What this table holds is the work function and density of states near the Fermi level of 7 films that contain magnesium. None of it is measured: every value comes from PBE+D3(BJ) calculations run in GPAW. Before any of this, the structures had been relaxed with a different method, PBE.

```
crystal          crystal structure    film  work function (eV)  DOS within 0.2 eV of the Fermi level (states/eV per atom)
MgIn(101)                   P4/mmm  13.1 Å               3.778                                                      0.456
MgCu2SnSe4(100)               C2/m  12.6 Å               5.408                                                      0.391
MgCd3(111)              Cu3Au type  10.3 Å               3.934                                                      0.445
Li3Mg2(100)                   C2/m   7.2 Å               3.396                                                      0.584
MgIn3(100)                  I4/mmm   4.6 Å               3.937                                                      0.625
MgAlAg2(110)               Heusler   9.2 Å               4.298                                                      0.348
Mg2Sb3(11-20)                P-3m1   7.2 Å               4.448                                                      0.442
```

- MgCu2SnSe4(100) comes out with the largest work function in the table, 5.408 eV, while Li3Mg2(100) has the smallest, 3.396 eV.
- Looking across the table, a higher density of states near the Fermi level tends to come with a smaller work function.
- Compare MgIn3(100) with MgIn(101). The density of states near the Fermi level is higher for MgIn3(100) (0.625 states/eV per atom against 0.456 states/eV per atom), but the work function of MgIn3(100) is larger (3.937 eV against 3.778 eV).